The table lists density and volume per atom for 8 crystals that contain silicon, calculated with PBE in the unnamed plane-wave code. The mean atomic mass column comes from the formula, not from the calculations.

<table>
<tr><th>crystal</th><th>density (g/cm³)</th><th>volume per atom (Å³)</th><th>mean atomic mass (u)</th></tr>
<tr><td>SiB6 (Amm2)</td><td>2.57</td><td>8.6</td><td>13</td></tr>
<tr><td>MgSi3N2 (R-3m)</td><td>2.79</td><td>13.5</td><td>23</td></tr>
<tr><td>VSi2 (I4_1/amd)</td><td>3.87</td><td>15.3</td><td>36</td></tr>
<tr><td>SiGe2C2 (Cmmm)</td><td>3.57</td><td>18.4</td><td>39</td></tr>
<tr><td>TaSiO4 (P6/mmm)</td><td>5.37</td><td>14.1</td><td>46</td></tr>
<tr><td>Al3SiSe4 (I4/mmm)</td><td>4.32</td><td>20.4</td><td>53</td></tr>
<tr><td>Hf2SiO6 (C222)</td><td>4.24</td><td>20.9</td><td>53</td></tr>
<tr><td>Si2GeSn (P-4m2)</td><td>4.13</td><td>24.9</td><td>62</td></tr>
</table>

- Of all entries, Si2GeSn has the largest volume per atom, 24.9 Å³, and SiB6 the smallest volume per atom, 8.6 Å³.
- Mean atomic mass tends to be higher where volume per atom is larger.
- One exception: the volume per atom of VSi2 is larger than that of TaSiO4, 15.3 Å³ against 14.1 Å³, yet its mean atomic mass, 36 u, is lower than 46 u.

Compared with measurement, PBE usually gives slightly larger volumes and so slightly lower densities.